## A comparison of mean nearest-neighbour distance, density of states near the Fermi level and density in crystals of three elements

Using SIESTA with PBE, the mean nearest-neighbour distance, density of states near the Fermi level and density were calculated for 11 crystals of three elements, and the results are collected in the table below. Unlike the other columns, the mean atomic mass was not calculated in the runs but simply worked out from the formula.

```
crystal    structure  mean nearest-neighbour distance (Å)  DOS within 0.2 eV of the Fermi level (states/eV per atom)  density (g/cm³)  mean atomic mass (u)
Ta2AlCu         Pmmm                                 2.78                                                        0.5             11.7                   113
AgIrW2          Pmm2                                 2.78                                                        0.7             17.7                   167
TaAlRu2      Heusler                                 2.68                                                        0.0             11.5                   103
MnCuPt          P3m1                                 2.63                                                        0.7             12.3                   105
ZrTaSi2       Pmc2_1                                 2.55                                                        0.4              8.3                    82
LaRuSi3         I4mm                                 2.54                                                        0.4              5.9                    65
Al3Cu3Ir2      P-6m2                                 2.48                                                        0.4              9.1                    82
Ru4Si3Ge          Pm                                 2.47                                                        0.7              8.3                    70
ZrNiSi4         R-3m                                 2.40                                                        0.3              4.6                    44
LaFe2P2       I4/mmm                                 2.40                                                        0.7              6.5                    63
HfMoN           P3m1                                 2.17                                                        0.3             11.5                    96
```

As a rough trend, the mean atomic mass is higher for crystals whose density is higher. MnCuPt and Ta2AlCu go against this tendency. MnCuPt has the higher density of the two (12.3 g/cm³ against 11.7 g/cm³), but its mean atomic mass (105 u) is lower than that of Ta2AlCu (113 u). For Ta2AlCu the volume per atom is 15.98 Å³, compared with 14.17 Å³ for MnCuPt. Because density equals the mean atomic mass divided by the volume per atom, this larger volume is why Ta2AlCu is the less dense crystal despite its heavier atoms. Among these crystals, the density is highest for AgIrW2 (17.7 g/cm³) and lowest for ZrNiSi4 (4.6 g/cm³). A mean density of 6.8 g/cm³ is found for the 4 crystals that contain silicon, while the other crystals have a mean of 11.5 g/cm³.